For 8 crystals that contain titanium I calculated the mean nearest-neighbour distance and density with SevenNet-l3i5, using SevenNet 0.13.0. The results are in the table below. Mean atomic masses are not from the calculations but from the formulas.

<table>
<tr><th>crystal</th><th>structure</th><th>mean nearest-neighbour distance (Å)</th><th>mean atomic mass (u)</th><th>density (g/cm³)</th></tr>
<tr><td>MgTiGaIr</td><td>F-43m</td><td>2.690</td><td>83.53</td><td>9.253</td></tr>
<tr><td>HfTiSi2Ge2</td><td>C2</td><td>2.650</td><td>71.30</td><td>7.329</td></tr>
<tr><td>LaYTi2O6</td><td>P4/mmm</td><td>2.113</td><td>41.95</td><td>5.764</td></tr>
<tr><td>NaLaTiSnO6</td><td>P4/mmm</td><td>2.136</td><td>42.45</td><td>5.519</td></tr>
<tr><td>SrCaTi2O6</td><td>Imm2</td><td>2.032</td><td>31.94</td><td>4.447</td></tr>
<tr><td>NaTi2O4</td><td>Pnma</td><td>2.059</td><td>26.10</td><td>4.031</td></tr>
<tr><td>TiH2</td><td>fluorite</td><td>1.916</td><td>16.63</td><td>3.824</td></tr>
<tr><td>Rb3TiF7</td><td>P4/mbm</td><td>2.267</td><td>39.75</td><td>3.497</td></tr>
</table>

The largest mean nearest-neighbour distance in the table belongs to MgTiGaIr (2.690 Å), the smallest to TiH2 (1.916 Å). Where the mean atomic mass is higher, the mean nearest-neighbour distance is usually larger too. One exception is LaYTi2O6: its mean atomic mass is higher than that of Rb3TiF7 (41.95 u against 39.75 u), yet its mean nearest-neighbour distance is smaller (2.113 Å against 2.267 Å).